# Results for point defects in crystals that contain scandium: substitution energy and distance to the site's neighbours

The table below lists the substitution energy and distance to the site's neighbours of 9 point defects in crystals that contain scandium, all calculated with MACE-MPA-0 in MACE.

| crystal | crystal structure | defect | substitution energy (eV) | mean distance to neighbours (Å) |
|---|---|---|---|---|
| ScAl | R-3m | Zn-doped, +4.5% biaxial strain in the (111) plane, cell of 32 atoms | 0.1 | 2.97 |
| YScCo4B4 | P4/mmm | La-doped, cell of 40 atoms | 0.9 | 2.94 |
| ScAgSn | P-62m | Al-doped, cell of 27 atoms | 0.1 | 2.80 |
| Y3ScO6 | R3 | La-doped, cell of 30 atoms | 0.2 | 2.45 |
| ScInCu2O4 | P2/m | Cd-doped, cell of 32 atoms | 1.2 | 2.34 |
| YScAl2N4 | P2/m | Mg-doped, cell of 32 atoms | 1.9 | 2.29 |
| Sc3In2N5 | C2/m | Co-doped, cell of 30 atoms | 0.8 | 2.26 |
| ScTi3N4 | Pm-3m | In-doped, cell of 32 atoms | 5.0 | 2.25 |
| Sc2AlInN4 | P2/m | Mn-doped, −0.5% biaxial strain in the (001) plane, cell of 32 atoms | 3.3 | 2.11 |

The largest distance to the site's neighbours in this set belongs to Zn-doped ScAl (2.97 Å). The smallest belongs to Mn-doped Sc2AlInN4 (2.11 Å). Looking at substitution energy and distance to the site's neighbours side by side, most crystals with a higher substitution energy show a smaller distance to the site's neighbours. The trend does not hold for La-doped YScCo4B4 and La-doped Y3ScO6. La-doped YScCo4B4 has a higher substitution energy than La-doped Y3ScO6 (0.9 eV and 0.2 eV). Its distance to the site's neighbours of 2.94 Å is still larger than the 2.45 Å of La-doped Y3ScO6. The same happens with Cd-doped ScInCu2O4 and Co-doped Sc3In2N5. Although Cd-doped ScInCu2O4 has a higher substitution energy than Co-doped Sc3In2N5 (1.2 eV versus 0.8 eV), its distance to the site's neighbours of 2.34 Å is larger than that of Co-doped Sc3In2N5, which is 2.26 Å.

These are neutral defects, and the energies assume atoms are exchanged with the pure elements.